Formation energy, bulk modulus and Young's modulus of crystals that contain magnesium

The following table collects calculated formation energy, bulk modulus and Young's modulus for 16 crystals that contain magnesium. We obtain them with MACE-MPA-0+D3(BJ) in MACE 0.3.16. The formula alone fixes the mean atomic mass, so this column does not depend on the calculations.

| crystal | structure | mean atomic mass (u) | formation energy (eV/atom) | bulk modulus (GPa) | Young's modulus (GPa) |
|---|---|---|---|---|---|
| Mg6Te5Se | Cm | 71.90 | −0.8798 | 41.52 | 34 |
| MgZnCd2Se4 | Pm | 78.80 | −0.7570 | 49.13 | 41 |
| MgZnCd2S4 | P3m1 | 55.34 | −0.9135 | 60.48 | 44 |
| MgZn2Se3 | P3m1 | 65.33 | −0.8624 | 58.55 | 55 |
| Mg2ZnCd5O8 | Pm | 50.25 | −1.5993 | 104.33 | 65 |
| MgZn2Sn3O6 | Pm | 50.60 | −1.5246 | 67.50 | 68 |
| Mg4ZrGeO8 | I-4 | 27.79 | −2.7451 | 88.86 | 79 |
| CaMg7Si4 | P-43m | 26.88 | −0.1531 | 56.32 | 83 |
| Mg2ZnCdSe2S2 | C2/m | 56.06 | −0.9831 | 74.09 | 103 |
| MgZn3Si2Sn2O12 | R3 | 35.30 | −2.1671 | 151.94 | 127 |
| Mg3Be2O5 | Imm2 | 17.09 | −2.7530 | 122.42 | 148 |
| MgAl3GaCdO8 | R3m | 29.67 | −2.7034 | 178.28 | 190 |
| MgZnO2 | R-3m | 30.42 | −2.2272 | 169.54 | 218 |
| Mg4Zn3O7 | Imm2 | 28.95 | −2.3368 | 170.23 | 238 |
| Mg5Zn2O7 | C2/m | 26.02 | −2.5503 | 164.47 | 258 |
| Mg4SiGeO8 | F-43m | 23.28 | −2.7899 | 164.35 | 261 |

The lowest bulk modulus belongs to Mg6Te5Se (41.52 GPa), the highest bulk modulus to MgAl3GaCdO8 (178.28 GPa). As a rule, the bulk modulus is higher where the Young's modulus is higher. The tendency does not hold for Mg4SiGeO8 and MgAl3GaCdO8. Although Mg4SiGeO8 has a higher Young's modulus (261 GPa against 190 GPa), its bulk modulus is lower than that of MgAl3GaCdO8 (164.35 GPa against 178.28 GPa). The comparison of CaMg7Si4 with Mg2ZnCd5O8 shows the same kind of departure. With 83 GPa against 65 GPa, CaMg7Si4 has the higher Young's modulus, but its bulk modulus of 56.32 GPa is lower than that of Mg2ZnCd5O8, which is 104.33 GPa. If we average over the 10 crystals that contain oxygen, we obtain a bulk modulus of 138.19 GPa. The remaining crystals give 56.68 GPa.